**Computed ionisation energy, minimum direct gap and electron affinity across films that contain oxygen**

The table below lists the ionisation energy, minimum direct gap and electron affinity of 9 films that contain oxygen, all calculated with HSEsol in VASP. These calculations start from structures that had already been relaxed with PBEsol.

```
crystal         crystal structure                     film  ionisation energy (eV)  minimum direct gap (eV)  electron affinity (eV)
Li9AgO5(311)                    –  14 Å, Ag at the surface                    5.15                    2.128                   3.085
Ag2O(111)                   Pn-3m                    8.1 Å                    5.83                    1.582                   4.271
Sc2BiBrO4(101)             P4/mmm                   10.8 Å                    6.30                    3.820                   2.541
TiO2(001)                P4_2/mnm                    4.4 Å                    6.40                    2.916                   3.517
HfTiO4(010)              P2_12_12                    5.1 Å                    7.87                    4.586                   3.289
ZrTiO4(100)                 I-4m2                    7.8 Å                    7.89                    4.862                   3.321
LaNbSi2O8(100)              I-4m2                   10.3 Å                    8.11                    3.918                   4.202
SnO2(100)                  rutile                   11.9 Å                    9.25                    3.075                   6.361
SiO2(100)                  rutile                    8.4 Å                   10.09                    6.610                   3.483
```

There is a general tendency for the minimum direct gap to be larger where the ionisation energy is higher, with some exceptions. This does not hold for SnO2(100) and HfTiO4(010): the ionisation energy of SnO2(100) is higher (9.25 eV compared with 7.87 eV), but its minimum direct gap is smaller, 3.075 eV against 4.586 eV. The minimum direct gap is largest for SiO2(100), at 6.610 eV, and smallest for Ag2O(111), at 1.582 eV.